Calculated mean nearest-neighbour distance and formation energy for crystals of space group Pmm2 that contain nitrogen

The table lists mean nearest-neighbour distance and formation energy for 15 crystals of space group Pmm2 that contain nitrogen, calculated with PET-OMAD-S in UPET.

| crystal | mean nearest-neighbour distance (Å) | formation energy (eV/atom) |
|---|---|---|
| B4AsN3 | 1.6465 | -0.53 |
| Al4AsN3 | 1.9736 | -0.99 |
| Ga4AsN3 | 2.0212 | -0.34 |
| Y2AlGaN4 | 2.0302 | -1.17 |
| NbRuN2 | 2.1081 | -0.39 |
| TiNb4VN6 | 2.1168 | -1.30 |
| Nb3VCN3 | 2.1174 | -1.03 |
| YSc2AlGa2N6 | 2.1233 | -1.17 |
| HfTi2Ta3N6 | 2.1472 | -1.54 |
| W5MoN6 | 2.1683 | -0.34 |
| Ta5MoN6 | 2.2012 | -1.23 |
| TaNb5N6 | 2.2095 | -1.36 |
| In4SbAs2N | 2.5083 | 0.04 |
| Al3Ga3Sb5N | 2.5132 | 0.03 |
| GaIn3Sb3N | 2.5375 | 0.11 |

The formation energy and the mean nearest-neighbour distance vary largely independently of one another across the table. Of all the entries, GaIn3Sb3N reaches the largest mean nearest-neighbour distance and B4AsN3 the smallest, with 2.5375 Å and 1.6465 Å respectively. In the series B4AsN3 1.6465 Å, Al4AsN3 1.9736 Å, Ga4AsN3 2.0212 Å, only one element changes, moving down a group of the periodic table, and the mean nearest-neighbour distance rises at each step.